Calculated transverse speed of sound, longitudinal speed of sound, density and Young's modulus for crystals of space group Pmm2 that contain selenium

Below are the transverse speed of sound, longitudinal speed of sound, density and Young's modulus of 13 crystals of space group Pmm2 that contain selenium, all calculated with PBEsol using VASP 6.6.1.

| crystal | transverse speed of sound (km/s) | longitudinal speed of sound (km/s) | density (g/cm³) | Young's modulus (GPa) |
|---|---|---|---|---|
| Zn4TeSe3 | 2.24 | 4.2 | 5.48 | 71 |
| RbCeSeO | 1.56 | 3.1 | 4.37 | 28 |
| ZrHfSeO3 | 2.08 | 3.9 | 7.05 | 80 |
| MgZn5Se6 | 2.28 | 4.4 | 4.96 | 68 |
| InAgTeSe | 1.53 | 3.4 | 5.93 | 38 |
| MgZnTeSe | 1.99 | 4.0 | 4.50 | 48 |
| BeCdSeS | 2.49 | 4.8 | 4.72 | 77 |
| InCuSeS | 2.12 | 4.4 | 5.36 | 65 |
| MgHgTeSe | 1.51 | 3.2 | 5.85 | 36 |
| CdHgTeSe | 1.43 | 3.1 | 6.86 | 38 |
| ZnCdTeSe | 1.82 | 3.7 | 5.70 | 51 |
| Mg3CdTe2SeS | 1.86 | 4.0 | 3.96 | 37 |
| Zn4TeSeS2 | 2.42 | 4.6 | 5.01 | 77 |

The Young's modulus and the transverse speed of sound tend to move together in this set: crystals with a higher Young's modulus usually have a higher transverse speed of sound. An exception to this is ZrHfSeO3. Its Young's modulus (80 GPa) is higher than that of MgZn5Se6 (68 GPa), yet its transverse speed of sound (2.08 km/s) is lower than the 2.28 km/s of MgZn5Se6.

Comparing CdHgTeSe with RbCeSeO gives another exception, since for CdHgTeSe a higher Young's modulus (38 GPa against 28 GPa) comes together with a transverse speed of sound that is lower (1.43 km/s against 1.56 km/s). In this set, ZrHfSeO3 has the highest Young's modulus and RbCeSeO the lowest Young's modulus, with values of 80 GPa and 28 GPa.